The table below lists the work function and density of states near the Fermi level of 15 films with (001) faces, all calculated with LDA in CP2K. The crystal structures used here had already been relaxed with r2SCAN, which is a different method.

```
crystal       crystal structure    film  work function (eV)  DOS within 0.2 eV of the Fermi level (states/eV per atom)
NiGe(001)                  Pnma   5.7 Å               4.354                                                       0.55
NiSbS(001)                P2_13  11.7 Å               4.834                                                       0.48
CaAg(001)                  Cmcm  18.3 Å               3.287                                                       0.56
Zr2Cu(001)               I4/mmm  11.0 Å               4.280                                                       1.64
Ti4VN5(001)                Immm  14.8 Å               3.476                                                       0.48
LaC2(001)                I4/mmm  16.3 Å               4.333                                                       0.35
ZrTi2N3(001)               Immm  13.8 Å               3.680                                                       0.38
LaNiSi2(001)               Cmcm   4.1 Å               3.814                                                       0.79
MgZn2(001)                 C2/c   4.8 Å               4.031                                                       0.44
CaBi2(001)                 Cmcm   9.0 Å               3.935                                                       0.50
YSe(001)              rock salt  14.2 Å               3.231                                                       0.44
TiSiGe(001)                P2/c   6.3 Å               4.754                                                       0.50
ZrC(001)              rock salt  11.7 Å               4.539                                                       0.18
CuAsS(001)                 Pnma  10.7 Å               4.922                                                       0.43
In(001)                   I-43d   3.9 Å               4.471                                                       1.06
```

There is no clear link between the work function and the density of states near the Fermi level among these crystals. The highest density of states near the Fermi level in this table is that of Zr2Cu(001), 1.64 states/eV per atom, while the lowest is that of ZrC(001), 0.18 states/eV per atom.